For 7 crystals that contain arsenic we calculated the minimum direct gaps with revPBE, running Quantum ESPRESSO, and the results are summarised below. Relaxation of the structures had been done with PBEsol ahead of these runs. The mean atomic mass follows from the formula alone and needs no calculation.

```
crystal               mean atomic mass (u)  minimum direct gap (eV)
AlInSbAs (Pmm2)                       84.6                      0.3
In2AsP (R3m)                          83.9                      0.2
ZnSnAsP (I2_12_12_1)                  72.5                      0.5
Al4Sb3As (R3m)                        68.5                      0.5
SrMg2As2 (P-3m1)                      57.2                      1.7
FeAsCl (Pmn2_1)                       55.4                      0.5
Al3SbAsP (Imm2)                       51.4                      1.2
```

Crystals with a larger minimum direct gap tend to have a lower mean atomic mass. One exception is AlInSbAs, whose minimum direct gap of 0.3 eV is larger than the 0.2 eV of In2AsP, whilst its mean atomic mass, 84.6 u, is higher than 83.9 u.